**Calculated outward shift of the neighbours and maximum shift of a host atom of point defects in crystals that contain arsenic**

For 11 point defects in crystals that contain arsenic, the outward shift of the neighbours and maximum shift of a host atom were calculated with PBEsol using VASP 6.6.1, and the results are given below.

| crystal | crystal structure | defect | mean outward shift of neighbours (Å) | max. shift of a host atom (Å) |
|---|---|---|---|---|
| Ga2AsP | P3m1 | Ga-on-P antisite, cell of 36 atoms | 0.0 | 0.069 |
| NaAs3H2O9 | P-1 | H vacancy (site 2 of 2), cell of 29 atoms | 0.0 | 0.087 |
| GaIn5Sb3As3 | Pm | As-on-Sb antisite (site 1 of 3), cell of 24 atoms | -0.1 | 0.144 |
| ScAlAsP | Pmn2_1 | As-on-Al antisite, cell of 32 atoms | 0.0 | 0.169 |
| Li2AlAuAs2 | R3m | Li vacancy (4-fold site), cell of 23 atoms | -0.3 | 0.317 |
| Ga5As2P3 | R3m | Ga vacancy (site 1 of 5), cell of 29 atoms | -0.3 | 0.325 |
| Al4SbAs2P | Pmm2 | P vacancy, cell of 31 atoms | -0.2 | 0.431 |
| Al2GaAs2P | P3m1 | As vacancy (next to 1 Al and 3 Ga), cell of 23 atoms | -0.2 | 0.447 |
| B4AsN3 | Pmm2 | As vacancy, cell of 31 atoms | -0.1 | 0.480 |
| In4SbAs3 | P-43m | As vacancy, cell of 31 atoms | -0.4 | 0.590 |
| Al5InSb3As3 | P3m1 | As vacancy (next to 4 Al), cell of 35 atoms | -0.4 | 0.991 |

The outward shift of the neighbours and the maximum shift of a host atom tend to move in opposite directions: a larger outward shift of the neighbours usually goes with a smaller maximum shift of a host atom. The tendency does not hold for the As vacancy in B4AsN3 and the Li vacancy in Li2AlAuAs2. Although the outward shift of the neighbours of the As vacancy in B4AsN3, -0.1 Å, is larger than that of the Li vacancy in Li2AlAuAs2, -0.3 Å, its maximum shift of a host atom of 0.480 Å is larger than the 0.317 Å of the Li vacancy in Li2AlAuAs2.